The table below gives the mean nearest-neighbour distance, minimum optical phonon frequency and maximum zone-centre phonon frequency without LO shift of 12 crystals that contain scandium, all calculated with PET-OMat-S in UPET.

```
crystal                    mean nearest-neighbour distance (Å)  min. optical phonon at Γ (cm⁻¹)  max. phonon at Γ, no LO shift (cm⁻¹)
ScCd2AsO6 (P4/mmm)                                        2.04                           −267.1                                   808
Sc2InB2N5 (R-3m)                                          2.07                           −802.8                                   705
ScV2N2Cl (P-6m2)                                          2.09                             28.2                                   495
Ca2ScTaO6 (I4/m)                                          2.10                           −148.1                                   830
YSc2GaN4 (Imm2)                                           2.16                           −169.8                                   638
Sc3AlN4 (C2/m)                                            2.18                            180.1                                   657
LaScO3 (cubic perovskite)                                 2.21                           −159.6                                   624
Y2Sc3N5 (C2/m)                                            2.26                            122.2                                   587
Sc2BeP2Se (P-6m2)                                         2.34                             58.1                                   906
ScAl8Co4 (I4/mmm)                                         2.53                            113.5                                   416
ScHfFe4 (F-43m)                                           2.60                            138.6                                   342
CaScGa8 (C2/m)                                            2.63                             34.1                                   244
```

No crystal in the table exceeds the minimum optical phonon frequency of Sc3AlN4, which is 180.1 cm⁻¹, and none falls below that of Sc2InB2N5, which is −802.8 cm⁻¹. On the whole, the mean nearest-neighbour distance is larger where the minimum optical phonon frequency is higher. One exception is Sc3AlN4: its minimum optical phonon frequency of 180.1 cm⁻¹ is higher than the 34.1 cm⁻¹ of CaScGa8, but its mean nearest-neighbour distance, 2.18 Å, is smaller than that of CaScGa8, 2.63 Å.

Where the table gives a phonon frequency with a minus sign, the frequency is imaginary, and the structure cannot be regarded as stable in this form.